## Comparison of crystals that contain cobalt by calculated density, formation energy and volume per atom

Listed below are the density, formation energy and volume per atom of 11 crystals that contain cobalt, as calculated with PET-OMat-S in UPET 0.3.1. No calculation is required for the mean atomic mass, which is determined by the formula.

```
crystal              density (g/cm³)  formation energy (eV/atom)  mean atomic mass (u)  volume per atom (Å³)
Co5AuSn6 (P-3m1)               9.136                     -0.0631                   100                18.235
In3Co3Ni2Pd4 (P3m1)            9.915                     -0.0660                    89                14.853
CoAs (Pnma)                    8.268                     -0.2892                    67                13.442
Hf3Co4Ni2Si6 (F222)            8.728                     -0.7411                    70                13.408
FeCo2Pd2 (C2/m)                9.839                      0.0242                    77                13.048
ZrCo6Si4Ge2 (P3m1)             7.211                     -0.5170                    54                12.443
CoCu3N (R3m)                   7.535                      0.4116                    53                11.618
Fe2Co (Fmmm)                   8.238                     -0.0138                    57                11.464
Co8NiMo (P3m1)                 9.138                      0.0841                    63                11.377
Mn3CoSi4 (R3)                  6.135                     -0.4991                    42                11.372
CoNi3 (I4/mmm)                 9.056                      0.0010                    59                10.774
```

A broad positive relation between mean atomic mass and volume per atom is seen: the crystals with a higher mean atomic mass mostly show a larger volume per atom. An exception to this tendency is provided by Co8NiMo and ZrCo6Si4Ge2: Co8NiMo has the higher mean atomic mass of the two (63 u against 54 u), yet its volume per atom (11.377 Å³) is smaller than that of ZrCo6Si4Ge2 (12.443 Å³).